# Gap between filled and empty levels, maximum shift of a host atom, outward shift of the neighbours and defect formation energy across a set of carbon vacancies

For 8 carbon vacancies, we calculated the gap between filled and empty levels, maximum shift of a host atom, outward shift of the neighbours and defect formation energy with PBEsol in VASP, and the results are listed in the table.

```
crystal,crystal structure,defect,gap between filled and empty levels (eV),max. shift of a host atom (Å),mean outward shift of neighbours (Å),defect formation energy (eV)
B4C,R-3m,"C vacancy (2-fold site), cell of 29 atoms",0.36,0.2,0.249,0.472
Si3Ge2C5,R3m,"C vacancy (site 2 of 5), cell of 39 atoms",0.26,0.2,0.086,2.720
Sc3C2F,P-3m1,"C vacancy, cell of 23 atoms",0.00,0.1,0.074,1.536
Si4GeC5,P3m1,"C vacancy (site 1 of 5), cell of 39 atoms",0.10,0.1,0.039,4.029
SiSnC2,P3m1,"C vacancy (next to 1 Si), cell of 31 atoms",0.00,0.1,0.035,0.764
SiC,wurtzite,"C vacancy, cell of 35 atoms",0.00,0.0,-0.025,4.601
GeC,R3m,"C vacancy (site 5 of 5), cell of 29 atoms",0.00,0.1,-0.070,3.220
LaCI,–,"C vacancy, sheet, cell of 23 atoms",0.00,0.6,-0.632,1.210
```

The largest outward shift of the neighbours in the table belongs to the C vacancy in B4C, at 0.249 Å, and the smallest to the C vacancy in LaCI, at −0.632 Å. You will see that outward shift of the neighbours and gap between filled and empty levels tend to rise together: where the outward shift of the neighbours is larger, the gap between filled and empty levels is mostly larger as well. The C vacancy in Sc3C2F and the C vacancy in Si4GeC5 run against this: the C vacancy in Sc3C2F has the larger outward shift of the neighbours (0.074 Å against 0.039 Å), yet its gap between filled and empty levels is smaller (0.00 eV against 0.10 eV).